Volume per atom and band gap of crystals that contain yttrium

The table below lists the volume per atom and band gap of 10 crystals that contain yttrium, calculated with PBE in the unnamed code. The mean atomic mass was obtained from the formula and not from the calculations. The band gaps reported here were calculated with PBE, which usually yields values smaller than those measured. The densities given here may be slightly low, since PBE usually gives volumes somewhat larger than measured.

```
crystal,structure,mean atomic mass (u),volume per atom (Å³),band gap (eV)
Y2TiAlO6,P4/mmm,34.87,11.0,0.0
YAl2N3,Cmcm,30.82,11.0,1.8
Y2TiNiO6,P2_1/c,38.04,11.4,1.2
YSc4AlN6,C2,31.65,11.6,0.3
LaYTi2O6,P4/mmm,41.95,12.0,0.0
YSc2In3N6,Cm,50.61,12.8,1.4
LuYO3,R-3c,62.37,14.3,3.1
YNbInC,P6_3mc,77.16,18.8,0.0
Y2Al2SiGe,C2/m,55.42,20.1,0.0
CsYCd8,C2/m,112.11,33.0,0.0
```

There is a tendency for the volume per atom to increase along with the mean atomic mass: crystals with a higher mean atomic mass mostly have a larger volume per atom. One departure from the trend involves Y2TiAlO6 and YSc4AlN6: Y2TiAlO6 has the higher mean atomic mass of the two (34.87 u versus 31.65 u) but the smaller volume per atom (11.0 Å³ versus 11.6 Å³).